### Overview of density and volume per atom in crystals with the zinc-blende structure

For 7 crystals with the zinc-blende structure, the table gives the density and volume per atom calculated with HSE03 in VASP 6.6.1.

\begin{tabular}{lrr}
\hline
crystal & density (g/cm³) & volume per atom (Å³) \\
\hline
BeTe & 5.04 & 22.49 \\
SiC & 3.24 & 10.28 \\
BN & 3.53 & 5.83 \\
GaAs & 5.21 & 23.07 \\
HgSe & 7.76 & 29.91 \\
InAs & 5.50 & 28.66 \\
GaP & 4.07 & 20.52 \\
\hline
\end{tabular}

As a rule, a higher density goes with a larger volume per atom in this table, though not in every case. Compared with SiC, BN has the higher density (3.53 g/cm³ against 3.24 g/cm³), yet its volume per atom, at 5.83 Å³ against 10.28 Å³, is smaller. In these units, density in g/cm³ is 1.6605 times the mean atomic mass in u divided by the volume per atom in Å³.